# Computed volume per atom, density and lattice parameter c of crystals of space group Pmc2_1 that contain oxygen

This table collects volume per atom, density and lattice parameter c for 8 crystals of space group Pmc2_1 that contain oxygen, each calculated with PET-OMAD-S in UPET 0.3.1.

| crystal | volume per atom (Å³) | density (g/cm³) | c (Å) |
|---|---|---|---|
| WSnO5 | 15.82 | 5.7 | 5.48 |
| NbWO5 | 16.48 | 5.1 | 5.48 |
| HfWO5 | 16.87 | 6.2 | 6.03 |
| ZnCdO2 | 13.82 | 6.3 | 5.49 |
| MoSnO5 | 15.94 | 4.4 | 5.49 |
| Zn2AgBiO4 | 13.44 | 7.9 | 6.18 |
| ZrTiO4 | 18.43 | 3.0 | 6.13 |
| HfTiO4 | 18.27 | 4.4 | 6.13 |

Volume per atom does not follow lattice parameter c in any clear way here.